For 8 crystals that contain sulfur I calculated the elastic constant C12, Debye temperature, band gap and longitudinal speed of sound with PBE in the unnamed plane-wave code. The results are in the table that follows.

```
crystal          C12 (GPa)  elastic Debye temperature (K)  band gap (eV)  longitudinal speed of sound (km/s)
K3SI (R3)              5.1                         147.00            1.8                                2.86
Sn4Se3S5 (R3m)        21.2                         244.43            0.6                                3.73
Lu3InS4 (Pm-3m)       24.7                         247.29            0.0                                4.03
Pb2SeS (R-3m)         26.3                         209.04            0.5                                3.39
Ge3TeS2 (P-3m1)       26.4                         342.69            0.2                                4.78
MgZnS2 (P4/mmm)       39.4                         461.27            0.0                                6.23
CdHg2S3 (P3m1)        40.7                         178.22            0.0                                3.38
OsS2 (Pa-3)           66.4                         514.50            0.0                                6.40
```

Sorting the table by band gap puts most crystals in roughly the reverse order by elastic constant C12, so a larger band gap usually means a lower elastic constant C12. Not every crystal fits. Compared with Lu3InS4, Ge3TeS2 has a larger band gap (0.2 eV versus 0.0 eV) but a higher elastic constant C12 (26.4 GPa versus 24.7 GPa).

With PBE, calculated band gaps usually come out below the measured ones.